This table gives the maximum atomic spin moment, distance to the site's neighbours and substitution energy of 12 copper-doped crystals, as obtained from PBE calculations carried out in the unnamed code.

| crystal | crystal structure | defect | max. spin moment of an atom (μB) | mean distance to neighbours (Å) | substitution energy (eV) |
|---|---|---|---|---|---|
| MgZn2O3 | P3m1 | Cu-doped, cell of 36 atoms | 0.6 | 2.01 | 5.015 |
| Mg3Zn2O5 | R-3m | Cu-doped, cell of 40 atoms | 0.6 | 2.17 | 4.893 |
| MgBe3O4 | I-42m | Cu-doped, cell of 64 atoms | 0.6 | 1.94 | 4.808 |
| Zn2Al3InO8 | Cm | Cu-doped, cell of 28 atoms | 0.6 | 1.98 | 2.515 |
| Mg3ZnO4 | P2/m | Cu-doped, cell of 32 atoms | 0.6 | 2.16 | 2.020 |
| MgZnSe2 | P3m1 | Cu-doped, cell of 36 atoms | 0.3 | 2.47 | 1.793 |
| CoPdO2 | R-3m | Cu-doped, cell of 28 atoms | 0.7 | 1.99 | 1.697 |
| Mn3Ni3AsP2 | P-6 | Cu-doped, cell of 27 atoms | 2.5 | 2.34 | 1.126 |
| MnPt3 | Cu3Au type | Cu-doped, cell of 32 atoms | 3.8 | 2.77 | 0.982 |
| HfFe2 | cubic Laves | Cu-doped, cell of 24 atoms | 1.9 | 2.51 | 0.746 |
| Ta4Co2N | Fd-3m | Cu-doped, cell of 28 atoms | 0.8 | 2.76 | 0.540 |
| FeCoPd2 | Pmmm | Cu-doped, cell of 32 atoms | 3.1 | 2.70 | 0.090 |

The substitution energy ranges from 0.090 eV for Cu-doped FeCoPd2 to 5.015 eV for Cu-doped MgZn2O3. In most cases, a higher substitution energy goes together with a smaller maximum atomic spin moment. Cu-doped MgZn2O3 is an exception to this trend: its substitution energy is higher than that of Cu-doped MgZnSe2 (5.015 eV against 1.793 eV), yet its maximum atomic spin moment is larger (0.6 μB against 0.3 μB). For the 6 crystals that contain oxygen, the mean substitution energy comes to 3.491 eV. The other crystals give a mean of 0.879 eV. All defects are treated as neutral. Their energies are given for atoms exchanged with the pure elements.